Table of work function and surface energy for films that contain gold

The data set covers 10 films that contain gold. For each of them the table gives the work function and surface energy, calculated with PBE in GPAW 26.7.0.

```
crystal          crystal structure    film  work function (eV)  surface energy (J/m²)
AuPd(100)                   P4/nmm   8.6 Å               4.984                    1.3
LuAuGe(11-20)               P6_3mc   4.4 Å               4.174                    1.1
Zn2AuPd(110)               Heusler   4.4 Å               4.567                    0.9
NiAuSn2(10-10)               P-3m1  10.9 Å               4.334                    0.8
Ag3Au(0001)               P6_3/mmc   4.8 Å               4.603                    0.7
Na2Au3(100)                   Immm   9.5 Å               3.856                    0.5
Cd2CuAuPb2(110)               F222   7.1 Å               3.963                    0.5
AuSn4(001)                    Ccce   9.8 Å               4.314                    0.4
In8CuAu(010)                  C222   6.1 Å               4.029                    0.4
AuRhPb4(100)                  I422  10.7 Å               3.799                    0.4
```

For NiAuSn2(10-10) I get a work function of 4.334 eV and for AuSn4(001) one of 4.314 eV, nearly the same. The surface energy, however, is 0.8 J/m² for NiAuSn2(10-10) and 0.4 J/m² for AuSn4(001). Most crystals with a larger work function also come out with a higher surface energy. Against this tendency, the surface energy of Ag3Au(0001) (0.7 J/m²) is lower than that of LuAuGe(11-20) (1.1 J/m²), although Ag3Au(0001) has a larger work function (4.603 eV against 4.174 eV).